# Results for crystals of space group I-42d that contain selenium: c-axis lattice thermal conductivity at 300 K, maximum zone-centre phonon frequency without LO shift and lattice parameter c

Using the unnamed code and r2SCAN, we obtained the c-axis lattice thermal conductivity at 300 K, maximum zone-centre phonon frequency without LO shift and lattice parameter c of 10 crystals of space group I-42d that contain selenium, listed in the table that follows.

| crystal | c-axis lattice thermal conductivity at 300 K (W/(m K)) | max. phonon at Γ, no LO shift (cm⁻¹) | c (Å) |
|---|---|---|---|
| Zn2SeS | 19 | 312 | 11.045 |
| Mg2SeS | 14 | 335 | 11.588 |
| Zn2TeSe | 11 | 209 | 11.771 |
| Mg2TeSe | 11 | 305 | 12.368 |
| Cd2SeS | 9 | 275 | 11.998 |
| GaCuSe2 | 9 | 245 | 11.098 |
| InCuSe2 | 8 | 211 | 11.671 |
| MgCdSe2 | 6 | 291 | 12.093 |
| Cd2TeSe | 5 | 178 | 12.679 |
| GaAgSe2 | 1 | 240 | 10.998 |

Comparing the lattice parameter c with the maximum zone-centre phonon frequency without LO shift, no clear trend emerges across these crystals. Zn2SeS (11.045 Å) and GaAgSe2 (10.998 Å) match closely in lattice parameter c. Their maximum zone-centre phonon frequency without LO shift, however, is 312 cm⁻¹ and 240 cm⁻¹, respectively.